We calculated elastic constant C12, elastic constant C33, Debye temperature and lattice parameter a for 18 crystals of space group P3m1 that contain selenium. All values come from PET-OMat-S calculations carried out in UPET 0.3.1.

```
crystal      C12 (GPa)  C33 (GPa)  elastic Debye temperature (K)  a (Å)
MnCuSe2           54.8         96                         141.97   3.96
Mg3Cd3SeS5        42.9         87                         254.80   4.15
MgCd3SeS3         42.4         82                         224.97   4.22
Mn2Cd4Se3S3       42.1         81                         203.64   4.23
Cd3HgSeS3         41.9         82                         194.41   4.26
Zn4Se3S           41.8        113                         281.70   4.00
MgZn3Se4          39.1         99                         260.34   4.10
Be3HgSeS3         38.8        176                         357.49   3.59
Cd6TeSeS4         38.4         79                         195.25   4.31
Cd2HgSeS2         37.6         81                         189.27   4.28
Cd4TeSe2S         34.7         74                         184.26   4.41
Hg6Se5S           34.2         70                         151.38   4.40
MgCdHgSe3         34.2         70                         179.57   4.36
BeCd5Te4Se2       30.4         76                         175.75   4.46
Zn2HgTe2Se        28.9         74                         137.92   4.38
Hg6Te3Se2S        26.2         64                         139.87   4.55
MnCrSeS           23.4         81                         318.97   3.62
Ge2SnTe2Se        20.1         31                         186.49   4.23
```

In lattice parameter a, the table spans from Be3HgSeS3, at 3.59 Å, up to Hg6Te3Se2S, at 4.55 Å. There is a general tendency for a larger lattice parameter a to go with a lower elastic constant C33. A departure from this pattern is seen for BeCd5Te4Se2 and Ge2SnTe2Se. Their lattice parameters a are 4.46 Å and 4.23 Å, so BeCd5Te4Se2 has the larger lattice parameter a, but the elastic constants C33 are 76 GPa and 31 GPa, so the elastic constant C33 of BeCd5Te4Se2 is higher.